The table lists the mean nearest-neighbour distance, density of states near the Fermi level, formation energy and density of 10 crystals that contain germanium, calculated with TM in VASP.

```
crystal	structure	mean nearest-neighbour distance (Å)	DOS within 0.2 eV of the Fermi level (states/eV per atom)	formation energy (eV/atom)	density (g/cm³)
Ti6Si2Ge	P-62m	2.5842	0.591	-0.76	4.90
W6Si2Ge	P-62m	2.5779	0.583	0.00	15.37
Mo6Si2Ge	P-62m	2.5575	0.569	-0.25	8.82
TiGe	NiAs type	2.6053	0.502	-0.49	5.71
CaCo2Ge2	I4/mmm	2.4638	0.405	-0.49	6.43
PtSiGe	half-Heusler	2.5245	0.403	-0.04	9.92
TaSiGe	F222	2.5760	0.342	-0.47	10.35
CaCu2Ge2	I4/mmm	2.5596	0.308	-0.40	6.17
MoSiGe	F222	2.5856	0.298	-0.40	7.75
CaAg2Ge2	I4/mmm	2.6530	0.293	-0.32	6.72
```

Of all entries, W6Si2Ge shows the highest formation energy (0.00 eV/atom) and Ti6Si2Ge the lowest formation energy (-0.76 eV/atom). In most cases, the density is higher where the formation energy is higher. One case against the trend: for CaAg2Ge2 the formation energy is -0.32 eV/atom and the density is 6.72 g/cm³, for TaSiGe the formation energy is -0.47 eV/atom and the density is 10.35 g/cm³. The higher formation energy here comes with the lower density.